Here we list maximum gap near the Fermi level and defect formation energy for 8 point defects in crystals that contain selenium. The calculations used PBE and were run in SIESTA 5.4.2.

| crystal | crystal structure | defect | max. gap near the Fermi level (eV) | defect formation energy (eV) |
|---|---|---|---|---|
| Sn4Se7S | – | Sn vacancy (site 4 of 4), sheet, cell of 35 atoms | 0.591 | 3.87 |
| CsPt2Se3 | R-3m | Cs vacancy, cell of 23 atoms | 1.078 | 3.54 |
| Pb2SeS | R-3m | Se vacancy, cell of 27 atoms | 0.501 | 2.33 |
| MgCdSeS | R3m | H interstitial, cell of 29 atoms | 1.715 | 1.95 |
| Sn2Pb3SeS4 | Cm | Pb vacancy (site 2 of 3), cell of 29 atoms | 0.460 | 1.80 |
| Zn2TeSe | P3m1 | Zn vacancy (site 5 of 6), cell of 35 atoms | 0.554 | 1.59 |
| Pb7SeS6 | C2/m | S interstitial, cell of 29 atoms | 0.408 | 1.58 |
| Ba3Se2S | P-6m2 | Se interstitial, cell of 37 atoms | 1.861 | 0.41 |

The largest maximum gap near the Fermi level belongs to the Se interstitial in Ba3Se2S (1.861 eV). The smallest maximum gap near the Fermi level belongs to the S interstitial in Pb7SeS6 (0.408 eV). The maximum gap near the Fermi level does not follow the defect formation energy in any clear way in these data. Of the crystals listed, 3 contain lead. On average their maximum gap near the Fermi level is 0.456 eV. The other crystals average 1.160 eV. Defect energies refer to neutral defects. Any atom added or removed comes from or goes to its pure element.